Calculated work function and density of states near the Fermi level of films that contain titanium

The table below listed the work function and density of states near the Fermi level of 10 films that contain titanium, all calculated with LDA in VASP.

```json
[
  {"crystal": "TiRu(110)", "crystal structure": "–", "film": "9 Å, Ru at the surface", "work function (eV)": 4.85, "DOS within 0.2 eV of the Fermi level (states/eV per atom)": 0.7},
  {"crystal": "TiNbO4(010)", "crystal structure": "Cmmm", "film": "6.7 Å", "work function (eV)": 4.43, "DOS within 0.2 eV of the Fermi level (states/eV per atom)": 0.7},
  {"crystal": "TiVO4(100)", "crystal structure": "Cmmm", "film": "9.6 Å", "work function (eV)": 6.09, "DOS within 0.2 eV of the Fermi level (states/eV per atom)": 0.4},
  {"crystal": "TiAu4(110)", "crystal structure": "I4/m", "film": "13.6 Å", "work function (eV)": 5.41, "DOS within 0.2 eV of the Fermi level (states/eV per atom)": 0.5},
  {"crystal": "TiN(001)", "crystal structure": "rock salt", "film": "10.4 Å", "work function (eV)": 3.22, "DOS within 0.2 eV of the Fermi level (states/eV per atom)": 0.4},
  {"crystal": "TiCoNiSi6(100)", "crystal structure": "I4mm", "film": "5.4 Å", "work function (eV)": 4.83, "DOS within 0.2 eV of the Fermi level (states/eV per atom)": 0.5},
  {"crystal": "YTi2Ga4(101)", "crystal structure": "I4/mmm", "film": "4.2 Å", "work function (eV)": 4.62, "DOS within 0.2 eV of the Fermi level (states/eV per atom)": 1.6},
  {"crystal": "ZrTiSi3Ge(100)", "crystal structure": "C2", "film": "4.3 Å", "work function (eV)": 4.25, "DOS within 0.2 eV of the Fermi level (states/eV per atom)": 0.5},
  {"crystal": "TiSi(100)", "crystal structure": "Cmmm", "film": "5.4 Å", "work function (eV)": 4.19, "DOS within 0.2 eV of the Fermi level (states/eV per atom)": 0.9},
  {"crystal": "ZrTiSi4(001)", "crystal structure": "–", "film": "8 Å, Zr at the surface", "work function (eV)": 3.69, "DOS within 0.2 eV of the Fermi level (states/eV per atom)": 0.5}
]
```

Comparing the columns for density of states near the Fermi level and work function revealed no clear tendency in either direction. In this set, the work function ranged from 3.22 eV for TiN(001) to 6.09 eV for TiVO4(100).